This table gives the band gaps of 14 crystals that contain tin. The values come from HSE12 calculations run in VASP 6.6.1. A prior relaxation with r2SCAN provided the structures for these calculations. The mean atomic mass was taken from the formula, not from the calculations.

| crystal | structure | mean atomic mass (u) | band gap (eV) |
|---|---|---|---|
| SiSnPb2Sb4 | I-4 | 131.03 | 0.0 |
| Cu2HgSnSe4 | I-42m | 95.28 | 0.6 |
| Cu2HgSnSe3S | Cm | 89.42 | 0.7 |
| Cu2HgSnSe2S2 | Fmm2 | 83.56 | 0.9 |
| CdSnAsP | I2_12_12_1 | 84.25 | 1.0 |
| Cu2HgSnSeS3 | Cm | 77.69 | 1.0 |
| Si7Sn | P-4m2 | 39.41 | 1.0 |
| Zn2Cu4GeSnSe8 | Amm2 | 75.50 | 1.0 |
| Cu2HgSnS4 | I-42m | 71.83 | 1.1 |
| ZnSnAsP | I2_12_12_1 | 72.50 | 1.4 |
| Si4SnC5 | P3m1 | 29.11 | 1.8 |
| MgSnAsP | I2_12_12_1 | 62.23 | 1.9 |
| Si7SnC8 | F-43m | 25.71 | 2.5 |
| SnO2 | Pbca | 50.24 | 3.6 |

The band gap ranges from 0.0 eV for SiSnPb2Sb4 to 3.6 eV for SnO2. The mean atomic mass mostly falls as the band gap rises. Crystals with a larger band gap usually show a lower mean atomic mass.

ZnSnAsP and Si7Sn go against this tendency. ZnSnAsP has the larger band gap of the two (1.4 eV against 1.0 eV). Yet its mean atomic mass is higher (72.50 u against 39.41 u). SnO2 and Si4SnC5 form one more exception. With 3.6 eV, SnO2 has a larger band gap than Si4SnC5 with 1.8 eV. Even so, SnO2 has a higher mean atomic mass, at 50.24 u against 29.11 u.